Crystals of space group R-3m: density and basal-plane Drude plasma energy

The table below lists the density and basal-plane Drude plasma energy of 11 crystals of space group R-3m, as calculated with PBE in VASP 6.6.1. The column for mean atomic mass follows from the formula of each crystal and does not depend on the calculations. PBE usually gives volumes slightly larger than measured, and therefore densities slightly too low.

| crystal | density (g/cm³) | basal-plane Drude plasma energy (eV) | mean atomic mass (u) |
|---|---|---|---|
| CuPt | 15.3 | 7.356 | 129 |
| ZrTaGe2 | 9.0 | 4.098 | 104 |
| Co2PtRh | 13.0 | 7.038 | 104 |
| CuMo3 | 9.5 | 7.094 | 88 |
| Ga2Ag | 7.5 | 9.047 | 82 |
| FePd | 9.7 | 6.645 | 81 |
| ZrTaC2 | 10.2 | 5.887 | 74 |
| Cu3Rh | 9.6 | 6.769 | 73 |
| HfTiB2 | 8.0 | 5.961 | 62 |
| Co2NiCu | 8.9 | 6.620 | 60 |
| Al3Ag | 4.7 | 9.307 | 47 |

In these data the basal-plane Drude plasma energy shows no consistent dependence on the density. The basal-plane Drude plasma energy is highest for Al3Ag, with 9.307 eV, and lowest for ZrTaGe2, with 4.098 eV. A similar density does not imply a similar basal-plane Drude plasma energy: ZrTaGe2 and Co2NiCu have densities of 9.0 g/cm³ and 8.9 g/cm³ but basal-plane Drude plasma energies of 4.098 eV and 6.620 eV.